This table summarises the density of states near the Fermi level and density of 13 crystals that contain indium. The values are not measured but were calculated with r2SCAN+D3(BJ) in GPAW 26.7.0. It should be kept in mind that the mean atomic mass is determined by the formula, not by the calculations.

| crystal | DOS within 0.2 eV of the Fermi level (states/eV per atom) | density (g/cm³) | mean atomic mass (u) |
|---|---|---|---|
| InAg (CsCl type) | 0.4 | 9.15 | 111.3 |
| In2O (Pn-3m) | 0.4 | 6.53 | 81.9 |
| InTe (rock salt) | 0.5 | 6.85 | 121.2 |
| LiIn (CsCl type) | 0.3 | 5.44 | 60.9 |
| In2PTe (Imma) | 0.2 | 6.07 | 97.1 |
| NbInTe2Se2 (P-6m2) | 1.1 | 6.75 | 103.5 |
| GaIn2Te4 (P3m1) | 0.5 | 5.72 | 115.7 |
| GaIn2S4 (P3m1) | 0.4 | 4.26 | 61.1 |
| GaIn2Se2S2 (P3m1) | 0.4 | 4.86 | 74.5 |
| In2Te3 (R-3m) | 0.2 | 6.66 | 122.5 |
| InCu2Au (F-43m) | 0.3 | 11.87 | 109.7 |
| InAuO (Cmme) | 0.1 | 9.15 | 109.3 |
| Li3In (Fm-3m) | 0.4 | 3.19 | 33.9 |

As a rule, though with some exceptions, the crystals with a higher density are also those with a higher mean atomic mass. NbInTe2Se2 departs from this tendency. Its density is higher than that of GaIn2Te4 (6.75 g/cm³ against 5.72 g/cm³), yet its mean atomic mass is lower (103.5 u against 115.7 u). Density is the mean atomic mass divided by the volume per atom. For GaIn2Te4, the volume per atom is 33.588 Å³, against 25.459 Å³ for NbInTe2Se2, and this larger volume more than offsets its heavier atoms. That is why GaIn2Te4 is the less dense crystal.